# Calculated formation energy, density and volume per atom for crystals of space group C2/m

Table lists 17 crystals of space group C2/m with formation energy, density and volume per atom, calculated with PBE in Quantum ESPRESSO. Note on mean atomic mass: derived from the formula only. Expect densities slightly below measured values, since PBE usually gives slightly larger volumes.

<table>
<tr><th>crystal</th><th>formation energy (eV/atom)</th><th>density (g/cm³)</th><th>volume per atom (Å³)</th><th>mean atomic mass (u)</th></tr>
<tr><td>Si3GeO8</td><td>-2.33</td><td>4.7</td><td>8.45</td><td>24</td></tr>
<tr><td>YScSi2O7</td><td>-3.18</td><td>3.7</td><td>12.43</td><td>27</td></tr>
<tr><td>Li3V2SbO6</td><td>-1.85</td><td>4.5</td><td>10.48</td><td>28</td></tr>
<tr><td>Sr2MgB2O6</td><td>-2.81</td><td>4.1</td><td>11.69</td><td>29</td></tr>
<tr><td>Sc2Ge2O7</td><td>-2.52</td><td>4.1</td><td>12.84</td><td>32</td></tr>
<tr><td>Ga2O3</td><td>-1.82</td><td>5.7</td><td>10.96</td><td>37</td></tr>
<tr><td>Y3Sc4N7</td><td>-1.79</td><td>5.0</td><td>12.90</td><td>39</td></tr>
<tr><td>Na2VPtO4</td><td>-1.43</td><td>5.4</td><td>13.79</td><td>44</td></tr>
<tr><td>Zr2TiN3</td><td>-1.70</td><td>6.6</td><td>11.35</td><td>45</td></tr>
<tr><td>Y2ScInN4</td><td>-1.23</td><td>6.1</td><td>13.49</td><td>49</td></tr>
<tr><td>Y3InN4</td><td>-1.21</td><td>6.3</td><td>14.35</td><td>55</td></tr>
<tr><td>Sr4NbBiO8</td><td>-2.46</td><td>5.5</td><td>16.73</td><td>56</td></tr>
<tr><td>Fe6Co</td><td>-0.02</td><td>8.1</td><td>11.58</td><td>56</td></tr>
<tr><td>In4PClO4</td><td>-1.02</td><td>5.3</td><td>18.45</td><td>59</td></tr>
<tr><td>HfMo2N3</td><td>-0.73</td><td>10.7</td><td>10.69</td><td>69</td></tr>
<tr><td>NbW2Si6</td><td>-0.38</td><td>8.3</td><td>14.00</td><td>70</td></tr>
<tr><td>TaNbW2</td><td>-0.06</td><td>15.7</td><td>17.00</td><td>160</td></tr>
</table>

Where the density is higher, the formation energy is mostly higher too. Counterexample: density of Zr2TiN3 is higher than that of In4PClO4 (6.6 g/cm³, 5.3 g/cm³), yet the formation energy of Zr2TiN3 is lower (-1.70 eV/atom, -1.02 eV/atom). The 9 crystals that contain oxygen average -2.16 eV/atom in formation energy. The others average -0.89 eV/atom.